Mean nearest-neighbour distance and in-plane Young's modulus of single layers

Below are the mean nearest-neighbour distance and in-plane Young's modulus of 8 single layers, all computed with PBE+D3 using CP2K.

| crystal | mean nearest-neighbour distance (Å) | in-plane Young's modulus (N/m) |
|---|---|---|
| CdCl2 | 2.669 | 27.6 |
| AlBN2 | 1.538 | 151.5 |
| GaTe | 2.581 | 56.2 |
| BN | 1.450 | 275.3 |
| AlN | 1.799 | 116.6 |
| Sb | 2.878 | 31.4 |
| As | 2.498 | 31.3 |
| CdI2 | 3.028 | 26.1 |

Crystals with a higher in-plane Young's modulus mostly have a smaller mean nearest-neighbour distance. Compare GaTe and As: the in-plane Young's modulus of GaTe is higher (56.2 N/m against 31.3 N/m), but its mean nearest-neighbour distance is larger (2.581 Å against 2.498 Å). At 3.028 Å, the mean nearest-neighbour distance of CdI2 is the largest in the table. At 1.450 Å, that of BN is the smallest.